# Crystals of space group Pn-3m: band gap and mean nearest-neighbour distance

The band gap and mean nearest-neighbour distance shown here for 9 crystals of space group Pn-3m were not measured but calculated, with PBE+D3 as implemented in Quantum ESPRESSO 7.5. Unlike the other columns, the mean atomic mass was derived from the formula of each crystal rather than calculated.

```
crystal  band gap (eV)  mean atomic mass (u)  mean nearest-neighbour distance (Å)
Li2O             2.856                  9.96                                 1.78
Cu2O             0.560                 47.70                                 1.85
Na2O             0.660                 20.66                                 2.17
Zn3P2            0.000                 51.62                                 2.44
Zn3As2           0.000                 69.20                                 2.54
Mg3P2            1.075                 26.97                                 2.58
Mg3As2           0.717                 44.55                                 2.66
Zn3Sb2           0.000                 87.93                                 2.72
Mg3Sb2           0.410                 63.29                                 2.85
```

A tendency was apparent for the mean atomic mass to be lower in crystals whose band gap was larger. An exception to this tendency was Mg3P2: its band gap was larger than that of Na2O (1.075 eV against 0.660 eV), yet its mean atomic mass was higher (26.97 u against 20.66 u). Separating the 3 crystals that contain zinc from the others gave a mean band gap of 0.000 eV for the former and 1.046 eV for the latter.